## Computed electron affinity, band gap and ionisation energy for films with (10-10) faces

The table below gives electron affinity, band gap and ionisation energy for 7 films with (10-10) faces. All values were obtained from r2SCAN+rVV10 calculations carried out in VASP. The calculations start from structures that had been relaxed with PBEsol.

\begin{tabular}{lrrrrr}
\hline
crystal & crystal structure & film & electron affinity (eV) & band gap (eV) & ionisation energy (eV) \\
\hline
InN(10-10) & wurtzite & 12.3 Å & 4.9 & 0.341 & 5.3 \\
Ge(10-10) & P6\_3/mmc & 3.5 Å, H-capped & 3.3 & 1.706 & 5.0 \\
SnC(10-10) & wurtzite & 15.4 Å, H-capped & 2.9 & 1.751 & 4.6 \\
ScGaO3(10-10) & P6\_3/mmc & 8.6 Å & 3.6 & 1.870 & 5.5 \\
GaN(10-10) & wurtzite & 11.0 Å & 4.0 & 1.914 & 5.9 \\
MgO(10-10) & wurtzite & 14.3 Å & 2.3 & 3.444 & 5.7 \\
LiBr(10-10) & wurtzite & 14.3 Å & 1.8 & 5.621 & 7.4 \\
\hline
\end{tabular}

Among these crystals, LiBr(10-10) has the highest ionisation energy, 7.4 eV, and SnC(10-10) the lowest, 4.6 eV. The band gap and the ionisation energy broadly rise together: a larger band gap usually goes with a higher ionisation energy. An example that departs from the trend is SnC(10-10). Its band gap of 1.751 eV lies above the 0.341 eV of InN(10-10), yet its ionisation energy is lower: 4.6 eV against 5.3 eV.